# Computed values of density, band gap and formation energy for crystals that contain selenium

Calculations with vdW-DF-cx in VASP were carried out for 15 crystals that contain selenium, and the resulting density, band gap and formation energy are tabulated below.

```
crystal   structure  density (g/cm³)  band gap (eV)  formation energy (eV/atom)
Zr2SeS3        P3m1             4.39          0.000                       -1.44
Ti3Te5Se         R3             6.34          0.000                       -0.80
TaMoSe4       P-6m2             7.93          0.000                       -0.74
TaWSe4        P-6m2             9.05          0.000                       -0.67
TiTaSe4       P-6m2             7.19          0.000                       -0.93
HfTaSe4       P-6m2             8.37          0.000                       -0.98
ScSe      NiAs type             5.11          0.000                       -1.69
Pt3Te5Se         R3            10.12          0.000                       -0.37
GeSb2Se4        R3m             5.93          0.203                       -0.26
InSbSe3         R3m             6.09          0.350                       -0.39
Na2Se3       Cmc2_1             3.90          0.529                       -0.67
Na4Se5S          Cm             3.61          0.595                       -0.67
Na2Se2S      Cmc2_1             3.34          0.638                       -0.68
Mo2SeS3        P3m1             5.60          0.760                       -0.96
Na4SeS5          Cm             2.58          1.020                       -0.78
```

- At one end of the range lies Pt3Te5Se, whose density of 10.12 g/cm³ is the highest in the table. At the other end lies Na4SeS5, with 2.58 g/cm³.
- Crystals with a higher density are generally found to have a smaller band gap, although the trend is not followed in every case.
- Exceptions do occur. For InSbSe3, a density of 6.09 g/cm³ is found together with a band gap of 0.350 eV, and for Zr2SeS3, a density of 4.39 g/cm³ together with a band gap of 0.000 eV. Thus InSbSe3 has the higher density, but its band gap is larger.
- A further exception is given by Mo2SeS3 and Na2Se3: Mo2SeS3 has the higher density (5.60 g/cm³ against 3.90 g/cm³), yet its band gap of 0.760 eV is larger than the 0.529 eV found for Na2Se3.
- For the 4 crystals that contain sodium, the density averages 3.36 g/cm³. The remaining crystals average 6.92 g/cm³.